# Table of elastic constant C44 and lattice parameter a for crystals of the Cu3Au type

This table holds 7 crystals of the Cu3Au type. Its columns give the elastic constant C44 and lattice parameter a. All values came from vdW-DF-C09 calculations in SIESTA 5.4.2.

```
crystal	C44 (GPa)	a (Å)
VRu3	197.4	3.77
VRh3	219.5	3.77
VAu3	58.2	4.07
Fe3Si	116.2	3.54
FeNi3	142.2	3.49
Ni3Si	142.7	3.47
Ni3Pt	154.0	3.61
```

VAu3 had the largest lattice parameter a in the table, 4.07 Å. Ni3Si had the smallest, 3.47 Å. In these crystals, the elastic constant C44 did not follow the lattice parameter a in any clear way. Among the crystals that contain vanadium, 3 in all, the lattice parameter a averaged 3.87 Å. The remaining crystals averaged 3.53 Å.